The following 6 crystals that contain silicon are listed with their minimum optical phonon frequency and elastic constant C11, as calculated with LDA in the program GPAW.

```
crystal    structure  min. optical phonon at Γ (cm⁻¹)  C11 (GPa)
Si2Ge3Sn       I-4m2                               60      146.6
TiBeSi      P6_3/mmc                              252      331.9
VSiGe           I4mm                              222      261.1
TaBeSi      P6_3/mmc                              115      372.5
Mg2SiSnN4        I-4                              230      237.5
NbSiC2         P-4m2                              194      357.0
```

The highest elastic constant C11 in the table belongs to TaBeSi (372.5 GPa), the lowest to Si2Ge3Sn (146.6 GPa). In this table, the elastic constant C11 and the minimum optical phonon frequency show no clear relation to each other.